Listed here are 7 crystals of space group Pmn2_1 that contain nitrogen with their volume per atom, lattice parameter c and density, all calculated with LDA using the unnamed code.

| crystal | volume per atom (Å³) | c (Å) | density (g/cm³) |
|---|---|---|---|
| Hf3MoN4 | 10.952 | 5.156 | 13.0 |
| HfWCN | 10.840 | 5.179 | 14.9 |
| NbWCN | 10.329 | 5.042 | 12.2 |
| TaWCN | 10.316 | 5.032 | 15.7 |
| RuWCN | 9.916 | 4.875 | 13.0 |
| W3MoN4 | 9.855 | 4.902 | 14.8 |
| VWCN | 9.225 | 4.832 | 11.7 |

- Crystals with a larger volume per atom tend to have a larger lattice parameter c as well.
- Hf3MoN4 is an exception: its volume per atom is larger than that of HfWCN (10.952 Å³ against 10.840 Å³), yet its lattice parameter c is smaller (5.156 Å against 5.179 Å).
- At 5.179 Å, the lattice parameter c of HfWCN is the largest in the table. The lattice parameter c of VWCN, at 4.832 Å, is the smallest.
- The lattice parameter c follows no single direction through the series VWCN 4.832 Å, NbWCN 5.042 Å, TaWCN 5.032 Å.

It should be borne in mind that calculations such as these do not establish whether the crystals can be made. Several exist only on paper.